This table lists the surface energy and band gap of 11 films that contain potassium, which I calculated with PBE in ABINIT.

\begin{tabular}{lrrrr}
\hline
crystal & crystal structure & film & surface energy (J/m²) & band gap (eV) \\
\hline
KBH4(001) & F-43m & 10.0 Å & 0.10 & 5.76 \\
KF(001) & rock salt & 16.3 Å & 0.18 & 5.18 \\
KBr(001) & rock salt & 10.1 Å & 0.11 & 4.26 \\
KCl(110) & CsCl type & 16.3 Å & 0.18 & 4.23 \\
KCaCO3F(11-20) & P-6m2 & 12.9 Å & 0.42 & 3.96 \\
KI(110) & CsCl type & 12.3 Å & 0.12 & 3.04 \\
K3I2Br(10-10) & P-3m1 & 12.9 Å & 0.26 & 2.61 \\
K3P(0001) & P6\_3/mmc & 10.1 Å & 0.21 & 0.26 \\
KAu2(10-10) & P6\_3/mmc & 10.0 Å & 0.33 & 0.00 \\
KTl2Bi(110) & Heusler & 11.5 Å & 0.23 & 0.00 \\
K5AuSb2(10-10) & R-3m & 6.9 Å & 0.34 & 0.00 \\
\hline
\end{tabular}

Crystals with a larger band gap mostly have a lower surface energy. Compare KCaCO3F(11-20) with KTl2Bi(110). With 3.96 eV against 0.00 eV, KCaCO3F(11-20) has a larger band gap, yet its surface energy of 0.42 J/m² is higher than the 0.23 J/m² of KTl2Bi(110).